Crystals that contain hafnium: densities of states near the Fermi level

I calculated the densities of states near the Fermi level of 6 crystals that contain hafnium with PBEsol, using ABINIT, and the values are collected in the table below. Unlike the other columns, the mean atomic mass needs no calculation. The formula determines it.

| crystal | DOS within 0.2 eV of the Fermi level (states/eV per atom) | mean atomic mass (u) |
|---|---|---|
| Zr2Hf2CN2 (R3m) | 0.4 | 82.8 |
| HfTa2Nb2N5 (I4mm) | 0.4 | 79.6 |
| Hf4TaC5 (I4/mmm) | 0.2 | 95.5 |
| HfMnB (P-62m) | 0.6 | 81.4 |
| HfWC (P3m1) | 0.4 | 124.8 |
| Zr2Hf3C5 (R-3m) | 0.1 | 77.8 |

In this table, mean atomic mass does not follow density of states near the Fermi level in any consistent direction. The spread in density of states near the Fermi level is set by HfMnB, at 0.6 states/eV per atom, and Zr2Hf3C5, at 0.1 states/eV per atom.